The table listed the volume per atom, formation energy, maximum atomic spin moment and density of 6 crystals that contain tin, calculated with PBE in the unnamed code.

| crystal | structure | volume per atom (Å³) | formation energy (eV/atom) | max. spin moment of an atom (μB) | density (g/cm³) |
|---|---|---|---|---|---|
| Cu2GeSnO6 | R3 | 10.97 | -1.04 | 0.660 | 6.28 |
| LuMn6Sn6 | P6/mmm | 17.63 | -0.12 | 2.330 | 8.82 |
| Mn3SnO | R-3m | 13.63 | -0.29 | 2.786 | 7.30 |
| MnCdCu4Sn2S8 | Amm2 | 21.25 | -0.42 | 3.995 | 4.47 |
| Eu4HgSnS6 | P-3m1 | 25.33 | -1.50 | 6.711 | 6.12 |
| LaGdGe2Sn2 | I-4m2 | 26.91 | -0.53 | 6.985 | 6.98 |

- The largest volume per atom was calculated for LaGdGe2Sn2, at 26.91 Å³, and the smallest volume per atom for Cu2GeSnO6, at 10.97 Å³.
- A larger maximum atomic spin moment mostly went together with a larger volume per atom.
- Not every crystal followed this tendency. Mn3SnO, with a maximum atomic spin moment of 2.786 μB, had a larger maximum atomic spin moment than LuMn6Sn6 (2.330 μB), yet its volume per atom of 13.63 Å³ was smaller than the 17.63 Å³ of LuMn6Sn6.

Whether every one of these crystals can be made was not shown by these calculations. Some of them exist only on paper.